### Zinc-doped crystals and their substitution energy, maximum gap near the Fermi level and maximum atomic spin moment

I calculated the substitution energy, maximum gap near the Fermi level and maximum atomic spin moment of 10 zinc-doped crystals with PBEsol, running the unnamed code, and set out the values in the table below.

```
crystal    crystal structure                      defect  substitution energy (eV)  max. gap near the Fermi level (eV)  max. spin moment of an atom (μB)
In2Si2O7               Fd-3m  Zn-doped, cell of 44 atoms                     1.609                                 2.0                              0.08
ScGaCu2O4              P-3m1  Zn-doped, cell of 32 atoms                     1.657                                 1.5                              0.10
AlAgO2                Pna2_1  Zn-doped, cell of 32 atoms                     5.481                                 0.6                              0.11
MgGa2GeN4                I-4  Zn-doped, cell of 40 atoms                     2.441                                 1.8                              0.11
MgAl2O4               spinel  Zn-doped, cell of 56 atoms                     6.091                                 4.5                              0.15
AlBO3                   R-3c  Zn-doped, cell of 40 atoms                     6.311                                 5.3                              0.17
Sr2NbAlO6              Fm-3m  Zn-doped, cell of 40 atoms                     6.249                                 2.9                              0.17
Sr2TaAlO6              Fm-3m  Zn-doped, cell of 40 atoms                     6.301                                 3.5                              0.17
ZrO2                P4_2/nmc  Zn-doped, cell of 24 atoms                    10.420                                 3.8                              0.22
LiCl               rock salt  Zn-doped, cell of 54 atoms                     3.942                                 3.7                              0.37
```

By and large, substitution energy and maximum atomic spin moment move in the same direction in this table. A counterexample: Zn-doped AlBO3 (substitution energy 6.311 eV, maximum atomic spin moment 0.17 μB) and Zn-doped LiCl (substitution energy 3.942 eV, maximum atomic spin moment 0.37 μB). The substitution energy of Zn-doped AlBO3 is higher, yet its maximum atomic spin moment is smaller. No crystal in the table exceeds Zn-doped LiCl in maximum atomic spin moment (0.37 μB), and none falls below Zn-doped In2Si2O7 (0.08 μB).

For the defect energies, I take the pure elements as the source and sink of atoms and consider only neutral defects.